For 14 cadmium vacancies, the table gives the maximum gap near the Fermi level, maximum shift of a host atom and outward shift of the neighbours obtained from PBE calculations in Quantum ESPRESSO 7.5.

| crystal | crystal structure | defect | max. gap near the Fermi level (eV) | max. shift of a host atom (Å) | mean outward shift of neighbours (Å) |
|---|---|---|---|---|---|
| ZnCdO2 | P3m1 | Cd vacancy, cell of 35 atoms | 0.218 | 0.2 | 0.1 |
| Cd4Te2SeS | P3m1 | Cd vacancy (next to 4 Te), cell of 31 atoms | 0.252 | 0.3 | -0.3 |
| Cd2TeSe | R3m | Cd vacancy (next to 1 Se and 3 Te), cell of 31 atoms | 0.282 | 0.3 | -0.2 |
| Cd3TeSeS | P3m1 | Cd vacancy (next to 1 S and 3 Te), cell of 23 atoms | 0.305 | 0.3 | -0.3 |
| Cd8TeSe7 | Cm | Cd vacancy (site 7 of 8), cell of 31 atoms | 0.584 | 0.2 | -0.1 |
| CdTe | zinc blende | Cd vacancy, cell of 31 atoms | 0.701 | 0.2 | -0.2 |
| Cd6Se5S | Cm | Cd vacancy (site 5 of 6), cell of 23 atoms | 0.704 | 0.1 | -0.1 |
| MgCdO2 | P3m1 | Cd vacancy, cell of 35 atoms | 0.964 | 0.2 | 0.1 |
| Ga2CdO4 | spinel | Cd vacancy, cell of 27 atoms | 1.297 | 0.1 | 0.1 |
| Li2CdGeO4 | C222_1 | Cd vacancy, cell of 31 atoms | 2.330 | 0.4 | 0.2 |
| Cd2SeSO8 | Pm | Cd vacancy (site 2 of 2), cell of 23 atoms | 2.503 | 0.2 | 0.1 |
| CdF2 | fluorite | Cd vacancy, cell of 23 atoms | 3.327 | 0.2 | 0.2 |
| CsCdF3 | cubic perovskite | Cd vacancy, cell of 39 atoms | 3.567 | 0.2 | 0.2 |
| CdCl2 | – | Cd vacancy, sheet, cell of 35 atoms | 3.872 | 0.1 | 0.1 |

Among these crystals, the Cd vacancy in CdCl2 has the largest maximum gap near the Fermi level, at 3.872 eV, while the Cd vacancy in ZnCdO2 has the smallest, at 0.218 eV. The maximum gap near the Fermi level and the outward shift of the neighbours tend to rise together: crystals with a larger maximum gap near the Fermi level mostly show a larger outward shift of the neighbours. An exception is the Cd vacancy in CdTe against the Cd vacancy in ZnCdO2: the Cd vacancy in CdTe has the larger maximum gap near the Fermi level of the two (0.701 eV against 0.218 eV), yet its outward shift of the neighbours of -0.2 Å is smaller than that of the Cd vacancy in ZnCdO2 (0.1 Å). Another exception is the Cd vacancy in CdCl2 compared with the Cd vacancy in Li2CdGeO4. Although the maximum gap near the Fermi level of the Cd vacancy in CdCl2 is larger (3.872 eV versus 2.330 eV), its outward shift of the neighbours (0.1 Å) is smaller than that of the Cd vacancy in Li2CdGeO4 (0.2 Å).